Below are 10 iron vacancies. Their maximum shift of a host atom, outward shift of the neighbours and defect formation energy were calculated with MACE-MPA-0. The program was MACE 0.3.16.

```
crystal	crystal structure	defect	max. shift of a host atom (Å)	mean outward shift of neighbours (Å)	defect formation energy (eV)
FeCo4	I4/mmm	Fe vacancy, cell of 24 atoms	0.140	-0.053	1.85
Fe2As	P4/nmm	Fe vacancy (9-fold site), cell of 23 atoms	0.125	-0.030	-0.21
BaFe2As2	I4/mmm	Fe vacancy, cell of 24 atoms	0.110	-0.081	0.47
Mn3Fe5	Im-3m	Fe vacancy (next to 2 Fe and 6 Mn), cell of 31 atoms	0.093	-0.087	1.56
FeSe2	Pnnm	Fe vacancy, cell of 23 atoms	0.070	0.038	0.20
Fe3Pt	Cu3Au type	Fe vacancy (site 1 of 2), cell of 31 atoms	0.066	-0.026	1.43
FeCo2Si	Heusler	Fe vacancy, cell of 31 atoms	0.039	-0.019	0.71
Fe2Ni3	R-3m	Fe vacancy, cell of 34 atoms	0.032	-0.024	1.55
Al3FeCo4	Im-3m	Fe vacancy, cell of 31 atoms	0.030	0.018	1.94
Fe	bcc	Fe vacancy, cell of 31 atoms	0.021	-0.019	2.20
```

The largest outward shift of the neighbours in the table belongs to the Fe vacancy in FeSe2, at 0.038 Å. The smallest belongs to the Fe vacancy in Mn3Fe5, at −0.087 Å. Compare the outward shift of the neighbours with the maximum shift of a host atom. Where the outward shift of the neighbours is larger, the maximum shift of a host atom tends to be smaller. An exception is the Fe vacancy in FeSe2. Its outward shift of the neighbours of 0.038 Å is larger than the −0.024 Å of the Fe vacancy in Fe2Ni3. Its maximum shift of a host atom of 0.070 Å is larger than the 0.032 Å of the Fe vacancy in Fe2Ni3.